Crystals that contain indium and their formation energy and mean nearest-neighbour distance

This table covers 17 crystals that contain indium. For each crystal it gives the formation energy and mean nearest-neighbour distance. The values come from calculations with PBE in Quantum ESPRESSO 7.5.

```
crystal      structure  formation energy (eV/atom)  mean nearest-neighbour distance (Å)
V3In3N8            P-6                       -0.22                                1.857
InPN2             P3m1                        0.41                                1.932
AlGa2In3N6        P31m                       -0.26                                1.986
ZnIn4CuO8        F-43m                       -1.32                                2.095
Sc2AlInN4         P2/m                       -1.07                                2.195
Sc8AlInN10         P-1                       -1.58                                2.200
Ga2InAsP2        I-4m2                       -0.32                                2.451
GaInNi2Cu2       P-6m2                       -0.04                                2.473
Al2In4As5P          P1                       -0.32                                2.509
InNi2         P6_3/mmc                       -0.01                                2.536
LiIn2Cu3         P-3m1                        0.07                                2.538
Ga2In5As3P4        R3m                       -0.24                                2.545
GaInP2          P4/mmm                        0.19                                2.627
Ga2InSb3          P3m1                       -0.13                                2.715
In4SbAs3         P-43m                       -0.19                                2.717
Li3Mg2In2Ni      P-4m2                       -0.24                                2.781
InS          rock salt                       -0.42                                2.843
```

For these crystals, knowing the formation energy does not help to guess the mean nearest-neighbour distance. InS has the largest mean nearest-neighbour distance, with 2.843 Å. V3In3N8 has the smallest, with 1.857 Å.